Below you will find 18 crystals that contain nitrogen, together with their maximum zone-centre phonon frequency without LO shift and band gap. These numbers were calculated using the unnamed code and r2SCAN. The mean atomic mass in the table is not a result of the calculations. It follows directly from the chemical formula.

```
crystal    structure  max. phonon at Γ, no LO shift (cm⁻¹)  mean atomic mass (u)  band gap (eV)
Al3GaInN5        R3m                                852.00                    34            1.5
Ga3AlN4         P3m1                                779.10                    37            2.8
ScAlN2        P4/mmm                                650.59                    25            1.1
ZrSi5N8         R-3m                                950.59                    25            2.2
MoN         P6_3/mmc                                601.24                    55            0.0
NbVN2           Pmm2                                628.30                    43            0.0
Ta2NbN3          R32                                589.43                    83            0.0
HfVN2          P-6m2                                656.03                    64            0.0
ZrTiN2         P-6m2                                664.91                    42            0.0
Y2Sc3AlN6       C2/m                                642.19                    35            0.6
Mg2SiGeN4         Pc                                894.08                    26            4.1
YAl2GaN4          Pm                                753.57                    34            2.6
ScZrN2          R-3m                                581.92                    41            0.0
YAlBN3          P3m1                               1068.08                    28            1.9
YIn4N5          C2/m                                578.99                    62            0.8
HfTi2N3       I4/mmm                                616.45                    53            0.0
GaIn4N5         R-3m                                586.74                    60            0.7
Sc3In2N5        R-3m                                641.60                    43            1.6
```

In most cases, a crystal whose maximum zone-centre phonon frequency without LO shift is higher has a lower mean atomic mass. Not every pair follows this. The mean atomic mass of HfVN2 (64 u) is higher than that of ScZrN2 (41 u), even though HfVN2 has a higher maximum zone-centre phonon frequency without LO shift, 656.03 cm⁻¹ against 581.92 cm⁻¹. Although ScAlN2 and HfVN2 are almost level in maximum zone-centre phonon frequency without LO shift (650.59 cm⁻¹ against 656.03 cm⁻¹), the mean atomic mass of ScAlN2 is 25 u and that of HfVN2 is 64 u. Of the crystals in the table, YAlBN3 has the highest maximum zone-centre phonon frequency without LO shift, at 1068.08 cm⁻¹, and YIn4N5 has the lowest, at 578.99 cm⁻¹.